The band gaps given here for 6 crystals that contain nitrogen were calculated, with PBE as the method and the unnamed code as the code. The relaxation of the structures was carried out with r2SCAN, before the calculations reported here. Keep in mind that the mean atomic mass comes from the formula alone, not from the calculations.

```
crystal   structure  mean atomic mass (u)  band gap (eV)
AlGaBN3        P3m1                    25            2.9
ScGaBN3        P3m1                    28            2.2
YGaBN3         P3m1                    35            1.6
GaInBN3        P3m1                    40            1.0
HfTi2CN2     I4/mmm                    52            0.0
TaNb2N3        Immm                    68            0.0
```

As a rule, the mean atomic mass tends to be lower where the band gap is larger.